The table lists the density of states near the Fermi level, mean nearest-neighbour distance and density of 13 crystals that contain iridium, all calculated with PBEsol in VASP 6.6.1.

\begin{tabular}{lrrrr}
\hline
crystal & structure & DOS within 0.2 eV of the Fermi level (states/eV per atom) & mean nearest-neighbour distance (Å) & density (g/cm³) \\
\hline
Sr2TiIrO6 & P4/mmm & 0.374 & 2.105 & 7.1 \\
Co2IrSi6 & P-3m1 & 0.319 & 2.296 & 6.6 \\
CoIrSiGe & Pmn2\_1 & 0.519 & 2.342 & 10.9 \\
Mn6PdIr & P-6m2 & 0.726 & 2.398 & 11.5 \\
Al4Co2NiIr & Pmmm & 0.461 & 2.468 & 8.3 \\
Al3CuIr & P3m1 & 0.200 & 2.478 & 7.4 \\
Ti3Ir3Si2Ge & P-6 & 0.712 & 2.486 & 10.8 \\
Al2CoIr & Pmma & 0.426 & 2.497 & 9.9 \\
IrRu3 & P-3m1 & 0.806 & 2.629 & 15.2 \\
MnIr5 & Cmmm & 0.826 & 2.664 & 20.6 \\
IrW & CsCl type & 1.613 & 2.706 & 20.5 \\
TaIr2W & P4/mmm & 0.628 & 2.751 & 20.5 \\
SrScIr4 & F-43m & 0.893 & 2.796 & 14.3 \\
\hline
\end{tabular}

Of the crystals in the table, IrW has the highest density of states near the Fermi level, at 1.613 states/eV per atom, and Al3CuIr the lowest, at 0.200 states/eV per atom. The density and the density of states near the Fermi level broadly go together: crystals whose density is higher mostly have a higher density of states near the Fermi level. The tendency fails for TaIr2W relative to SrScIr4: the density is higher for TaIr2W (20.5 g/cm³, as against 14.3 g/cm³), whereas the density of states near the Fermi level is lower (0.628 states/eV per atom, as against 0.893 states/eV per atom).

Calculations of this kind do not show whether all of these crystals can be made, and some of them exist only on paper.